Comparing work function and surface energy among films with (110) faces

In this example we consider 7 films with (110) faces. For each of them the work function and surface energy were calculated at the PBEsol level using GPAW, and the results are collected in the following table.

```
crystal,crystal structure,film,work function (eV),surface energy (J/m²)
LuS(110),rock salt,7.5 Å,3.21,1.18
ScHfCu2(110),P4/mmm,11.3 Å,3.77,1.67
NbAlRu2(110),Heusler,8.7 Å,4.58,2.80
VWGe4(110),C2/m,9.1 Å,4.86,1.84
Fe2NiSi(110),F-43m,7.9 Å,4.89,2.17
NiPtSi(110),half-Heusler,7.8 Å,5.06,1.76
CuPtO2(110),Pmna,4.9 Å,5.12,1.37
```

The surface energy ranges from 1.18 J/m² for LuS(110) to 2.80 J/m² for NbAlRu2(110). If we compare surface energy and work function, no consistent pattern emerges in this set.